# Summary of effective hole mass and minimum direct gap for crystals that contain selenium

For 6 crystals that contain selenium, the effective hole mass and minimum direct gap were calculated with WC, using FLEUR, and are summarised in the table. The crystal structures had been relaxed beforehand with r2SCAN. The mean atomic mass is not a result of the calculations but follows from the formula.

| crystal | structure | mean atomic mass (u) | hole mass (mₑ) | minimum direct gap (eV) |
|---|---|---|---|---|
| Sr2CaSe3 | P-3m1 | 75.37 | 0.403 | 2.747 |
| K3SeF | Pm-3m | 43.05 | 0.816 | 2.258 |
| LaTlSe2 | R-3m | 125.31 | 0.345 | 2.026 |
| Mg2TeSe | R-3m | 63.80 | 0.298 | 1.279 |
| NaGaSe2 | R-3m | 62.66 | 0.476 | 0.856 |
| Ge6Te5Se | Cm | 96.06 | 0.255 | 0.674 |

A larger effective hole mass mostly goes with a lower mean atomic mass. One departure from this is found for Sr2CaSe3 compared with Mg2TeSe. The effective hole mass is larger for Sr2CaSe3 (0.403 mₑ against 0.298 mₑ), but the mean atomic mass is higher (75.37 u against 63.80 u). Of the crystals listed, K3SeF has the largest effective hole mass, at 0.816 mₑ, and Ge6Te5Se the smallest, at 0.255 mₑ.